**Change in volume per atom, substitution energy and distance to the site's neighbours of hafnium-doped crystals that contain oxygen**

This table covers change in volume per atom, substitution energy and distance to the site's neighbours for 11 hafnium-doped crystals that contain oxygen. The numbers come from calculations. They were run in UPET 0.3.1 with PET-OMat-S.

```
crystal    crystal structure                      defect  change in volume (%)  substitution energy (eV)  mean distance to neighbours (Å)
TiO2                P4_2/mnm  Hf-doped, cell of 24 atoms                 3.015                     −1.43                            2.072
IrO2                  rutile  Hf-doped, cell of 24 atoms                 2.203                     −7.38                            2.058
ZrTi3O8                 C222  Hf-doped, cell of 36 atoms                 1.727                     −1.51                            2.070
ScNbSi2O8              I-4m2  Hf-doped, cell of 48 atoms                 0.968                     −1.97                            2.201
NbAlO4                  C2/m  Hf-doped, cell of 36 atoms                 0.680                     −0.91                            2.103
Zr3TiO8                I-42m  Hf-doped, cell of 48 atoms                −0.215                     −0.28                            2.202
Ce2YO3                 P-3m1  Hf-doped, cell of 24 atoms                −1.492                      1.29                            2.207
Ba2TaBiO6                R-3  Hf-doped, cell of 40 atoms                −2.230                     −6.01                            2.157
YTaO4                   C2/c  Hf-doped, cell of 24 atoms                −3.196                      1.68                            2.241
Y2TaNbO8                  C2  Hf-doped, cell of 24 atoms                −3.317                      1.33                            2.235
LaAgO2                  R-3m  Hf-doped, cell of 28 atoms                −4.231                     −0.35                            2.127
```

- The distance to the site's neighbours and the substitution energy tend to rise together. A larger distance to the site's neighbours usually comes with a higher substitution energy. Some crystals may not follow.
- An exception is Hf-doped ScNbSi2O8 compared with Hf-doped NbAlO4. Its distance to the site's neighbours is larger: 2.201 Å versus 2.103 Å. Its substitution energy is lower: −1.97 eV versus −0.91 eV.
- Split the table into two groups. The 3 crystals that contain yttrium have a mean distance to the site's neighbours of 2.228 Å. The rest average 2.124 Å.
- Hf-doped YTaO4 has the largest distance to the site's neighbours in the table, at 2.241 Å. Hf-doped IrO2 has the smallest, at 2.058 Å.

All defects here carry no charge. Atoms are exchanged with the pure elements.